### Table of Poisson's ratio and effective electron mass for crystals that contain gallium

The table lists the Poisson's ratio and effective electron mass of 10 crystals that contain gallium, calculated with PBE in Quantum ESPRESSO. Unlike the other columns, the mean atomic mass was derived from the chemical formula rather than from the calculations.

| crystal | structure | Poisson's ratio | electron mass (mₑ) | mean atomic mass (u) |
|---|---|---|---|---|
| Ga3As2P | P3m1 | 0.230 | 0.041 | 65.0 |
| AlGa2As3 | I-4m2 | 0.238 | 0.042 | 65.2 |
| GaAlN2 | Pmn2_1 | 0.247 | 0.247 | 31.2 |
| Al4Ga2SbAs4P | C222 | 0.247 | 0.099 | 58.3 |
| GaInP2 | P-4m2 | 0.260 | 0.067 | 61.6 |
| Al2GaInN4 | Pm | 0.265 | 0.207 | 36.8 |
| AlGaIn2N4 | Pm | 0.287 | 0.104 | 47.8 |
| GaInO3 | P6_3/mmc | 0.311 | 0.180 | 46.5 |
| ScGaO3 | R32 | 0.316 | 0.428 | 32.5 |
| GaInCu2O4 | P-3m1 | 0.348 | 0.458 | 47.0 |

Crystals with a larger effective electron mass generally had a higher Poisson's ratio, although the trend was not strict. An exception was GaAlN2, whose effective electron mass of 0.247 mₑ exceeded the 0.104 mₑ of AlGaIn2N4, while its Poisson's ratio of 0.247 was lower than the 0.287 of AlGaIn2N4. The Poisson's ratio was highest for GaInCu2O4 (0.348) and lowest for Ga3As2P (0.230).